### Screening of point defects in crystals that contain gallium by maximum gap near the Fermi level, distance to the site's neighbours and change in volume per atom

Using the unnamed code with PBE, we computed the maximum gap near the Fermi level, distance to the site's neighbours and change in volume per atom for a set of 15 point defects in crystals that contain gallium, listed in the table that follows.

```
crystal     crystal structure                      defect  max. gap near the Fermi level (eV)  mean distance to neighbours (Å)  change in volume (%)
Ga5As2P3                  R3m  Pb-doped, cell of 30 atoms                                 0.4                            2.716                 3.336
GaCd2CuS4               I-42m  Ag-doped, cell of 40 atoms                                 0.5                            2.562                 1.416
AlGa2As2P                P3m1  Se-doped, cell of 24 atoms                                 0.7                            2.587                 1.568
GaN                  wurtzite  Er-doped, cell of 36 atoms                                 0.9                            2.178                 2.535
Ga3AsP2                    Cm   S-doped, cell of 36 atoms                                 0.9                            2.484                 0.308
GaIn3O6                    R3   F-doped, cell of 40 atoms                                 1.0                            2.321                 1.593
Al2Ga2AsP3                 Cm  Si-doped, cell of 32 atoms                                 1.1                            2.412                -0.102
AlGa3P4                  Amm2  Sn-doped, cell of 32 atoms                                 1.3                            2.570                 1.961
Sr2VGaO6                Fm-3m   F-doped, cell of 40 atoms                                 1.4                            2.086                 0.749
Al2Ga3InN6                 Cm                    16.7% Ge                                 1.5                            1.941                 1.263
GaP               zinc blende                    6.25% Mg                                 1.5                            2.490                 0.990
GaAlN2                   R-3m                    6.25% Ge                                 1.6                            2.116                 0.738
AlGaO3                    R32                     16.7% N                                 2.4                            2.011                 2.180
AlGaGeO5                   Pc  Cd-doped, cell of 32 atoms                                 2.4                            2.233                 4.035
Be2Al3GaO8                 Pm  Ge-doped, cell of 42 atoms                                 2.9                            1.893                 1.681
```

The maximum gap near the Fermi level and the distance to the site's neighbours pull in opposite directions. A larger maximum gap near the Fermi level usually means a smaller distance to the site's neighbours. An exception to this trend shows up with GaP with 6.25% Mg and Er-doped GaN. Although GaP with 6.25% Mg has the larger maximum gap near the Fermi level of the two (1.5 eV against 0.9 eV), its distance to the site's neighbours is larger, at 2.490 Å against 2.178 Å. Sn-doped AlGa3P4 and S-doped Ga3AsP2 break the pattern as well: Sn-doped AlGa3P4 has the larger maximum gap near the Fermi level (1.3 eV against 0.9 eV), yet its distance to the site's neighbours is larger than that of S-doped Ga3AsP2 (2.570 Å against 2.484 Å). The largest maximum gap near the Fermi level belongs to Ge-doped Be2Al3GaO8 and the smallest maximum gap near the Fermi level to Pb-doped Ga5As2P3, with 2.9 eV and 0.4 eV respectively.